# Results on mean nearest-neighbour distances for crystals that contain magnesium

Calculations with SevenNet at the SevenNet-0 level have now been completed for 10 crystals that contain magnesium, and the table gives their mean nearest-neighbour distances. The mean atomic mass is not a calculated result but follows from the formula.

```
crystal        structure  mean atomic mass (u)  mean nearest-neighbour distance (Å)
MgMn           CsCl type                 39.62                                2.816
Ba3SrMg2P3Cl3         Cm                 62.29                                2.771
MgCd2Cu3P4         P-42m                 56.37                                2.446
Ca2Mg2OF6           Pmmn                 23.52                                2.102
MgSnBi2O6             Cm                 65.70                                2.052
MgRh2O4           spinel                 42.02                                2.042
Li2MgGeO4           C2/m                 21.85                                1.986
MgCu2O3             Imm2                 33.23                                1.973
CaMgO4            P2_1/c                 21.40                                1.738
Na2MgC2O6            R-3                 17.30                                1.567
```

For mean nearest-neighbour distance, the range runs from 1.567 Å for Na2MgC2O6 up to 2.816 Å for MgMn. In general, the mean nearest-neighbour distance is larger where the mean atomic mass is higher, with some exceptions. For MgSnBi2O6 and MgMn, things go the other way: MgSnBi2O6 leads in mean atomic mass with 65.70 u against 39.62 u, but its mean nearest-neighbour distance is smaller, at 2.052 Å compared with 2.816 Å.